### Crystals that contain gallium, elastic constant C44 and heat capacity at 300 K

The numbers in this table are calculated, not measured: elastic constant C44 and heat capacity at 300 K for 9 crystals that contain gallium, from PBEsol runs in VASP 6.6.1.

| crystal | structure | C44 (GPa) | isobaric heat capacity at 300 K (J/(K·mol of atoms)) |
|---|---|---|---|
| VGaNi2 | Heusler | 118.60 | 24.99 |
| NbGa3 | I4/mmm | 87.95 | 24.08 |
| Y2ScGaN4 | R-3m | 85.08 | 20.59 |
| LiGa2Pt | Heusler | 71.96 | 23.77 |
| GaBAs2 | R3m | 58.39 | 21.20 |
| Ga4As3P | P-43m | 57.68 | 23.01 |
| AlGa3P4 | R3m | 45.35 | 21.58 |
| AlGaIn2Sb4 | P-42m | 30.40 | 23.81 |
| GaSb | R-3m | 26.38 | 24.01 |

Of all crystals in the table, VGaNi2 has the highest heat capacity at 300 K (24.99 J/(K·mol of atoms)) and Y2ScGaN4 the lowest heat capacity at 300 K (20.59 J/(K·mol of atoms)). Sorting by elastic constant C44 leaves the heat capacity at 300 K column without any clear trend.